Reading a table of basal-plane lattice thermal conductivity at 300 K and elastic constant C11 for crystals that contain sulfur

Here we look at 18 crystals that contain sulfur. For each one, the basal-plane lattice thermal conductivity at 300 K and elastic constant C11 were computed with PBEsol, using the unnamed code, and the results are collected in the table.

| crystal | basal-plane lattice thermal conductivity at 300 K (W/(m K)) | C11 (GPa) |
|---|---|---|
| MgZn5Se2S4 (P3m1) | 14.0 | 111 |
| Hg2SeS (I-42d) | 1.0 | 66 |
| CdS (wurtzite) | 14.2 | 86 |
| Cd5Se4S (R3m) | 6.7 | 80 |
| Zn5Cd2Te6S (R3m) | 1.9 | 77 |
| Hg5Se4S (R3m) | 1.0 | 77 |
| Zn3CdSeS3 (P3m1) | 11.6 | 106 |
| Hg6Te3Se2S (P3m1) | 0.5 | 64 |
| Cd5Te2Se2S (R3m) | 4.1 | 71 |
| Hg6SeS5 (P3m1) | 0.8 | 80 |
| Al4CdAs4S (R3m) | 20.9 | 123 |
| Zn5TeSeS3 (R3m) | 10.5 | 111 |
| Zn3Hg3Se2S4 (P3m1) | 2.1 | 88 |
| Cu2ZnSnS4 (I-42m) | 13.7 | 104 |
| Cd6Te3Se2S (P3m1) | 3.3 | 65 |
| Pb3SeS2 (P-3m1) | 1.5 | 98 |
| Zn5Te2Se2S (R3m) | 9.7 | 101 |
| Sr3SeS2 (P-3m1) | 6.8 | 91 |

Start by finding the ends of the range. Al4CdAs4S has the highest basal-plane lattice thermal conductivity at 300 K in the table, 20.9 W/(m K), and Hg6Te3Se2S has the lowest basal-plane lattice thermal conductivity at 300 K, 0.5 W/(m K). There is a tendency here, though not a strict law. A higher basal-plane lattice thermal conductivity at 300 K generally goes with a higher elastic constant C11. The trend breaks for Cd6Te3Se2S and Hg6SeS5: Cd6Te3Se2S has a higher basal-plane lattice thermal conductivity at 300 K (3.3 W/(m K), against 0.8 W/(m K) for Hg6SeS5), but the elastic constant C11 of Cd6Te3Se2S is lower, at 65 GPa against 80 GPa. Averaged over the 5 crystals that contain mercury, the basal-plane lattice thermal conductivity at 300 K is 1.1 W/(m K), compared with 9.1 W/(m K) for the remaining crystals. Even with nearly equal basal-plane lattice thermal conductivity at 300 K, at 14.0 W/(m K) for MgZn5Se2S4 and 14.2 W/(m K) for CdS, the two crystals differ clearly in elastic constant C11, which is 111 GPa and 86 GPa. These calculations do not settle whether all of the crystals can be made. Some of them have so far only been studied on paper.